### Calculated formation energy, band gap, density and mean nearest-neighbour distance of crystals that contain aluminium

The following table gives the formation energy, band gap, density and mean nearest-neighbour distance of 10 crystals that contain aluminium, as calculated in Quantum ESPRESSO with PBE.

| crystal | structure | formation energy (eV/atom) | band gap (eV) | density (g/cm³) | mean nearest-neighbour distance (Å) |
|---|---|---|---|---|---|
| TiNbAl2Co4 | P-4m2 | -0.294 | 0.0 | 6.9 | 2.521 |
| AlGa4In3O12 | R3 | -1.786 | 1.9 | 6.4 | 1.977 |
| YAl2Ga2N5 | Cm | -0.710 | 1.9 | 5.6 | 2.038 |
| Al2GaInSe6 | R3 | -0.597 | 0.0 | 5.2 | 2.559 |
| AlGa2As2N | I-4m2 | -0.183 | 0.0 | 4.8 | 2.273 |
| Al3Cu2 | P-3m1 | -0.167 | 0.0 | 4.6 | 2.475 |
| TiAl | CsCl type | -0.269 | 0.0 | 3.8 | 2.759 |
| TiAl | Pmm2 | -0.234 | 0.0 | 3.8 | 2.808 |
| Sc2AlN3 | I-4m2 | -1.463 | 2.1 | 3.3 | 2.027 |
| AlB2 | P6/mmm | -0.036 | 0.0 | 3.1 | 1.954 |

Of the crystals in the table, AlB2 has the highest formation energy, at -0.036 eV/atom, and AlGa4In3O12 has the lowest, at -1.786 eV/atom. The band gap and the formation energy mostly move in opposite directions. A crystal with a larger band gap usually has a lower formation energy. Compare Sc2AlN3 and AlGa4In3O12: the band gap is larger for Sc2AlN3 (2.1 eV as opposed to 1.9 eV), yet the formation energy of Sc2AlN3 is higher, at -1.463 eV/atom against -1.786 eV/atom. As a rule, the band gaps obtained with PBE are somewhat smaller than those found by measurement.